### Defect formation energy, maximum shift of a host atom and outward shift of the neighbours for a set of point defects in crystals that contain barium

Set out below are the defect formation energy, maximum shift of a host atom and outward shift of the neighbours of 10 point defects in crystals that contain barium. Every value was calculated with the unnamed code, using r2SCAN.

```
crystal	crystal structure	defect	defect formation energy (eV)	max. shift of a host atom (Å)	mean outward shift of neighbours (Å)
BaMn2Sb2	I4/mmm	Sb vacancy, cell of 24 atoms	2.97	0.507	-0.29
BaHfAs2	R-3m	Hf-on-Ba antisite, cell of 28 atoms	2.38	0.148	-0.14
Ba2CuHgS4	P4/mmm	Hg-on-S antisite (5-fold site), cell of 32 atoms	1.92	1.610	-0.03
Ba3Ti2TaO9	P-3m1	Ba vacancy (site 1 of 2), cell of 29 atoms	4.20	0.225	0.03
RbKBa6	P-6m2	Rb-on-Ba antisite (site 1 of 2), cell of 24 atoms	0.19	0.136	0.04
Ba2YInTe5	Cmc2_1	Ba vacancy (site 2 of 2), cell of 35 atoms	6.34	0.098	0.04
BaMo6S8	R-3	S vacancy (4-fold site), cell of 29 atoms	3.52	0.169	0.07
Ba2TaBiO6	R-3	Bi-on-Ta antisite, cell of 40 atoms	7.69	0.134	0.12
Ba3In2SeO5	P4/mmm	Ba vacancy (12-fold site), cell of 32 atoms	8.07	0.335	0.15
Ba3CaCl4F4	I4mm	Ba vacancy (site 1 of 2), cell of 23 atoms	10.21	1.921	0.37
```

- On the whole, crystals with a larger outward shift of the neighbours also have a higher defect formation energy, though the tendency is not without exceptions.
- Compare the Rb-on-Ba antisite in RbKBa6 with the Sb vacancy in BaMn2Sb2. With 0.04 Å against -0.29 Å, the Rb-on-Ba antisite in RbKBa6 has a larger outward shift of the neighbours, yet its defect formation energy of 0.19 eV is lower than the 2.97 eV of the Sb vacancy in BaMn2Sb2.
- No crystal in the table exceeds the Ba vacancy in Ba3CaCl4F4 in outward shift of the neighbours (0.37 Å), and none falls below the Sb vacancy in BaMn2Sb2 (-0.29 Å).

Only neutral defects are considered here, and their energies assume that atoms are exchanged with the pure elements.